**Crystals with the Heusler structure, with computed volume per atom and Poisson's ratio**

The following values of volume per atom and Poisson's ratio were computed for 7 crystals with the Heusler structure. All calculations were performed with LDA in CP2K.

| crystal | volume per atom (Å³) | Poisson's ratio |
|---|---|---|
| LaZnHg2 | 22.634 | 0.468 |
| ZnNi2Ge | 11.373 | 0.406 |
| LaTlHg2 | 25.036 | 0.403 |
| LaCdHg2 | 23.730 | 0.375 |
| TiZnNi2 | 11.745 | 0.371 |
| YCu2Pb | 17.661 | 0.339 |
| Sc2ZnCd | 18.975 | 0.302 |

Of the crystals listed, LaZnHg2 has the highest Poisson's ratio (0.468), while Sc2ZnCd has the lowest Poisson's ratio (0.302). For the crystals listed here, the Poisson's ratio cannot be predicted from the volume per atom in any clear way.